The 8 point defects in crystals that contain sulfur considered here were each calculated with PBE, using VASP, and their outward shift of the neighbours and density of states near the Fermi level are collected in the table.

| crystal | crystal structure | defect | mean outward shift of neighbours (Å) | DOS within 0.4 eV of the Fermi level (states/eV per atom) |
|---|---|---|---|---|
| Co3S4 | Fd-3m | S vacancy, cell of 27 atoms | 0.2 | 0.709 |
| NiS | NiAs type | S-on-Ni antisite, cell of 36 atoms | 0.1 | 0.743 |
| Ti4TeS3 | P-6m2 | S vacancy (site 1 of 2), cell of 31 atoms | 0.1 | 0.786 |
| CuS2 | Pa-3 | S vacancy, cell of 23 atoms | 0.0 | 0.537 |
| ZrWS2 | Pmm2 | S vacancy (next to 4 W and 2 Zr), cell of 31 atoms | 0.0 | 0.496 |
| Hf6Ta2TeSe14S | – | Hf vacancy (site 3 of 4), sheet, cell of 23 atoms | 0.0 | 0.280 |
| Co9S8 | Fm-3m | S vacancy (4-fold site), cell of 33 atoms | -0.4 | 0.693 |
| CuS | P6_3/mmc | S vacancy (5-fold site), cell of 35 atoms | -0.5 | 0.377 |

The density of states near the Fermi level ranges from 0.280 states/eV per atom for the Hf vacancy in Hf6Ta2TeSe14S to 0.786 states/eV per atom for the S vacancy in Ti4TeS3. On the whole, a higher density of states near the Fermi level is accompanied by a larger outward shift of the neighbours. One departure from the trend concerns the S vacancy in Co9S8 and the S vacancy in ZrWS2. With 0.693 states/eV per atom against 0.496 states/eV per atom, the S vacancy in Co9S8 has the higher density of states near the Fermi level, but its outward shift of the neighbours (-0.4 Å) is smaller than that of the S vacancy in ZrWS2 (0.0 Å).